# Crystals of space group F-43m: density of states near the Fermi level, lattice parameter a and density

This table holds calculated density of states near the Fermi level, lattice parameter a and density for 10 crystals of space group F-43m. The method is MS2, and the program is VASP.

| crystal | DOS within 0.2 eV of the Fermi level (states/eV per atom) | a (Å) | density (g/cm³) |
|---|---|---|---|
| RbNdMgHg | 2.18 | 8.1888 | 5.5 |
| KNdMgHg | 2.16 | 7.9980 | 5.3 |
| NaNdMgHg | 2.02 | 7.5304 | 6.1 |
| LiNdMgHg | 2.09 | 7.2828 | 6.5 |
| Mg2TlCd | 0.45 | 7.1592 | 6.6 |
| Mg2AlTl | 0.42 | 7.0678 | 5.3 |
| Li2GaAu | 0.29 | 6.1410 | 8.0 |
| AlCuAgPt | 0.31 | 6.1273 | 11.4 |
| AlCuAgRh | 0.44 | 6.0629 | 9.0 |
| AlNiCuAg | 0.39 | 5.9234 | 8.2 |

Crystals with a higher density of states near the Fermi level mostly have a larger lattice parameter a too. Compare AlCuAgRh and Li2GaAu. The density of states near the Fermi level of AlCuAgRh is higher, 0.44 states/eV per atom against 0.29 states/eV per atom, but its lattice parameter a is smaller: 6.0629 Å against 6.1410 Å. The density of states near the Fermi level ranges from 0.29 states/eV per atom for Li2GaAu up to 2.18 states/eV per atom for RbNdMgHg.